# Computed distance to the site's neighbours, change in volume per atom and substitution energy for point defects in crystals that contain germanium

The table below lists the distance to the site's neighbours, change in volume per atom and substitution energy of 7 point defects in crystals that contain germanium, all calculated with MACE-MPA-0 in MACE 0.3.16.

\begin{tabular}{lrrrrr}
\hline
crystal & crystal structure & defect & mean distance to neighbours (Å) & change in volume (\%) & substitution energy (eV) \\
\hline
MnAlGe & P4/nmm & Ni-doped, cell of 24 atoms & 2.6026 & -1.38 & 0.6 \\
Si2Ge3Sn & Cm & Al-doped, cell of 24 atoms & 2.4736 & -1.62 & -0.2 \\
GePb & zinc blende & C-doped, cell of 32 atoms & 2.3886 & -3.45 & 2.6 \\
Cu2GeS3 & Imm2 & As-doped, cell of 30 atoms & 2.3690 & 0.82 & 0.9 \\
GeO2 & P3\_121 & Br-doped, cell of 27 atoms & 2.3659 & 4.97 & 3.1 \\
Si3GeC2 & I-4m2 & Bi-doped, cell of 30 atoms & 2.3011 & 4.97 & 4.0 \\
GeSn3O8 & Cmmm & Sb-doped, cell of 24 atoms & 2.0462 & 1.25 & 1.0 \\
\hline
\end{tabular}

There is a general tendency in the table for the distance to the site's neighbours to be smaller when the substitution energy is higher. An exception is found in Br-doped GeO2 and Sb-doped GeSn3O8, where the crystal with the higher substitution energy, Br-doped GeO2 (3.1 eV against 1.0 eV), has the larger distance to the site's neighbours, 2.3659 Å against 2.0462 Å. Of the crystals listed, Bi-doped Si3GeC2 has the highest substitution energy, 4.0 eV, and Al-doped Si2Ge3Sn the lowest, -0.2 eV. All defects are taken to be neutral. Their energies are given for atoms exchanged with the pure elements.